# Ionisation energy, band gap and electron affinity across single layers

I ran LDA calculations in PySCF 2.15.1 on 15 single layers, and the table below collects their ionisation energy, band gap and electron affinity. Structures had been relaxed with rVV10 prior to these runs.

```
crystal    ionisation energy (eV)  band gap (eV)  electron affinity (eV)
MgCl2                        8.92          5.713                   3.203
BN                           6.16          4.500                   1.664
AlN                          5.61          3.002                   2.610
GeS                          5.46          1.647                   3.810
WSe2                         5.11          1.536                   3.579
SnS                          4.97          1.467                   3.507
Ge2SeS                       5.25          1.325                   3.926
WTe2                         4.81          0.996                   3.810
PtSnSe4                      5.62          0.810                   4.811
BAs                          5.13          0.779                   4.348
Sb2Se3                       5.44          0.696                   4.744
SnBiSbTe4                    5.33          0.693                   4.642
GeSnBi4S8                    6.40          0.626                   5.772
SnSb2Te4                     4.38          0.562                   3.822
Al2Ge2Se5                    5.51          0.158                   5.352
```

As a rule, the band gap is smaller where the electron affinity is larger, with some exceptions. PtSnSe4 and SnSb2Te4 do not fit the tendency. With 4.811 eV against 3.822 eV, PtSnSe4 has the larger electron affinity, while its band gap of 0.810 eV is larger than the 0.562 eV of SnSb2Te4. The crystals that contain germanium, 4 in number, average 4.715 eV in electron affinity, while the rest average 3.704 eV. The largest electron affinity in the table belongs to GeSnBi4S8, at 5.772 eV, and the smallest to BN, at 1.664 eV.